The values below are calculated, not measured. They give the minimum direct gap and mean nearest-neighbour distance of 15 crystals that contain titanium, from PBE+D3(BJ) runs in GPAW.

\begin{tabular}{lrr}
\hline
crystal & minimum direct gap (eV) & mean nearest-neighbour distance (Å) \\
\hline
TiSn3Se3S5 (P3m1) & 0.296 & 2.576 \\
TiSn4SeS9 (P3m1) & 0.320 & 2.554 \\
TiBr2Cl2 (Cmmm) & 0.454 & 2.403 \\
TiSn2S6 (C2/m) & 0.542 & 2.501 \\
Ti2AsPCl2 (Pm) & 0.686 & 2.449 \\
TiPbI6 (R3) & 0.861 & 2.814 \\
TiAsCl (P3m1) & 0.878 & 2.501 \\
ZrTiN2Cl2 (Pmm2) & 1.024 & 2.207 \\
HfTiI8 (P2) & 1.109 & 2.713 \\
ZrTiN2Cl2 (P2/m) & 1.635 & 2.229 \\
HfTiBr5Cl3 (P1) & 1.789 & 2.417 \\
HfTiCl8 (P2) & 2.394 & 2.322 \\
TiCl4 (C2/c) & 2.427 & 2.258 \\
TiSb2H2O6 (P-3m1) & 2.453 & 1.811 \\
MgTiO3 (P4mm) & 3.216 & 1.883 \\
\hline
\end{tabular}

The table shows a trend. When the mean nearest-neighbour distance is larger, the minimum direct gap is mostly smaller. TiBr2Cl2 and HfTiI8 are a counterexample. With 2.713 Å against 2.403 Å, HfTiI8 has the larger mean nearest-neighbour distance. But its minimum direct gap is larger: 1.109 eV, against 0.454 eV for TiBr2Cl2. The mean nearest-neighbour distance is largest for TiPbI6 (2.814 Å) and smallest for TiSb2H2O6 (1.811 Å). The mean nearest-neighbour distance is almost equal for TiBr2Cl2 (2.403 Å) and HfTiBr5Cl3 (2.417 Å). The minimum direct gap is not: 0.454 eV for TiBr2Cl2, 1.789 eV for HfTiBr5Cl3.

Keep in mind that these calculations do not show whether every crystal can be made. Some exist only on paper.